For 10 crystals that contain strontium, the band gap and density were calculated with PBE+D3(BJ) in VASP and are given in the table.

```
crystal      structure  band gap (eV)  density (g/cm³)
SrCaH4          P4/mmm           0.23             2.51
SrO10           P4/mcc           0.00             2.90
BaSrO20           P422           0.00             3.03
SrHCl           P4/nmm           4.00             3.58
SrI2          fluorite           3.08             4.53
Sr3Fe2Cl2O5     I4/mmm           0.00             4.79
SrPbI2Br2         C2/m           2.74             4.80
Sr3Co2Cl2O5     I4/mmm           0.00             4.97
SrZrBr2O2         P4mm           2.12             5.07
Sr2CuI2O2       I4/mmm           0.00             5.47
```

For these crystals, the density shows no clear dependence on the band gap. Crystals that contain iodine, 3 in number, have a mean density of 4.93 g/cm³. For the others the mean is 3.84 g/cm³.

The band gaps from PBE+D3(BJ) are, as a rule, smaller than measured band gaps.